# Band gap, static permittivity and lattice parameter a of crystals with the spinel structure

This report covers 6 crystals with the spinel structure. Their band gap, static permittivity and lattice parameter a were obtained from PBEsol calculations carried out with VASP 6.6.1.

| crystal | band gap (eV) | static relative permittivity | a (Å) |
|---|---|---|---|
| MgIn2S4 | 1.7 | 12.14 | 10.757 |
| MgIn2O4 | 1.9 | 9.36 | 8.953 |
| Si2GeN4 | 3.2 | 12.46 | 7.896 |
| La2MgS4 | 1.5 | 15.02 | 11.528 |
| ZnAl2Se4 | 1.5 | 12.80 | 10.557 |
| Li2WO4 | 4.7 | 10.02 | 8.437 |

If you compare two crystals from the table, the one with the larger lattice parameter a usually has the smaller band gap. The tendency does not hold for MgIn2S4 and ZnAl2Se4. The lattice parameter a of MgIn2S4 is larger, 10.757 Å compared with 10.557 Å, but its band gap, 1.7 eV, is larger than that of ZnAl2Se4, 1.5 eV. The 3 crystals that contain magnesium have a mean band gap of 1.7 eV, the others one of 3.1 eV. Measured band gaps are usually larger than those obtained with PBEsol.